For 9 crystals of space group R-3m that contain bromine, band gap, formation energy and volume per atom were calculated with GPAW 26.7.0 at the PBE level, and the results are collected below. Mean atomic masses were taken from the formulas, not from the calculations.

```
crystal,band gap (eV),formation energy (eV/atom),volume per atom (Å³),mean atomic mass (u)
KLaBr4,3.24,-2.021,36.38,83
CsKBr2,4.24,-1.856,43.61,83
SrMgBr4,2.62,-1.727,30.75,72
Pb2BrN,0.00,0.028,24.30,127
Cs2BrF,4.31,-2.216,38.13,91
Ag2BrF,0.00,-0.647,19.49,79
Cs4NbGaBr12,0.36,-1.417,39.30,92
NaInBr4,0.64,-0.975,30.47,76
Na2BrCl,4.18,-1.750,25.14,40
```

Where the formation energy is higher, the volume per atom is usually smaller. Against this trend, CsKBr2 has a higher formation energy than Cs2BrF (-1.856 eV/atom and -2.216 eV/atom), but its volume per atom of 43.61 Å³ is larger than the 38.13 Å³ of Cs2BrF.